The table below gives the density of states near the Fermi level and Fermi velocity of 7 crystals of space group C2/m, calculated with PBEsol in FLEUR. Before these calculations, the structures had been relaxed with PBE, which is not the method used for the values here. The mean atomic mass follows from the formula of each crystal and was not calculated.

```
crystal  DOS within 0.2 eV of the Fermi level (states/eV per atom)  mean atomic mass (u)  mean Fermi velocity (×10⁵ m/s)
NiPtRu2                                                       1.49                113.98                           2.991
CoRu                                                          1.29                 80.00                           3.087
CoPd                                                          1.20                 82.68                           2.602
RhRu                                                          1.17                101.99                           4.988
FeNi                                                          0.87                 57.27                           3.038
GaInSb2                                                       0.42                107.02                           9.537
GaAuS2                                                        0.30                 82.70                           5.639
```

In most cases, going to a crystal with a higher Fermi velocity brings a lower density of states near the Fermi level. A counterexample is NiPtRu2, which has a higher Fermi velocity than CoPd (2.991 ×10⁵ m/s against 2.602 ×10⁵ m/s) and still a density of states near the Fermi level that is higher (1.49 states/eV per atom against 1.20 states/eV per atom). The mean density of states near the Fermi level is 1.32 states/eV per atom for the 3 crystals that contain ruthenium and 0.70 states/eV per atom for all the others. With 2.991 ×10⁵ m/s and 3.038 ×10⁵ m/s, NiPtRu2 and FeNi are almost equal in Fermi velocity, yet the density of states near the Fermi level is 1.49 states/eV per atom for NiPtRu2 and 0.87 states/eV per atom for FeNi. Of all the crystals listed, NiPtRu2 has the highest density of states near the Fermi level (1.49 states/eV per atom) and GaAuS2 the lowest (0.30 states/eV per atom).